# Calculated elastic constant C33 and mean nearest-neighbour distance for crystals that contain bismuth

With MACE-MPA-0 in MACE, we calculate the elastic constant C33 and mean nearest-neighbour distance of 11 crystals that contain bismuth and list them below.

| crystal | structure | C33 (GPa) | mean nearest-neighbour distance (Å) |
|---|---|---|---|
| Cd2BiTe6N | P31m | 5.81 | 2.621 |
| Th2BiIO2 | P4mm | 40.24 | 2.710 |
| AlInBi2 | R-3m | 46.11 | 3.016 |
| BaLaBi | I4/mmm | 53.39 | 3.544 |
| CaAg4Bi2 | R-3m | 65.80 | 2.984 |
| GaInBi2S6 | P-6m2 | 77.08 | 2.563 |
| Li2BiAsO6 | R3 | 80.24 | 1.943 |
| BaFe2BiP | I4mm | 88.06 | 2.507 |
| CaBiAsO6 | P312 | 115.28 | 1.968 |
| ScGaBi2O6 | R-3 | 170.48 | 2.112 |
| AlRuBi2O6 | P4/mmm | 260.10 | 2.073 |

Where the mean nearest-neighbour distance is larger, the elastic constant C33 tends to be lower. The tendency fails for BaLaBi against Cd2BiTe6N: the mean nearest-neighbour distance of BaLaBi is larger (3.544 Å versus 2.621 Å), and still its elastic constant C33 is higher (53.39 GPa versus 5.81 GPa). AlRuBi2O6 has the highest elastic constant C33 in the table, 260.10 GPa, and Cd2BiTe6N has the lowest elastic constant C33, 5.81 GPa. On average, the elastic constant C33 is 133.27 GPa for the 5 crystals that contain oxygen and 56.04 GPa for the others.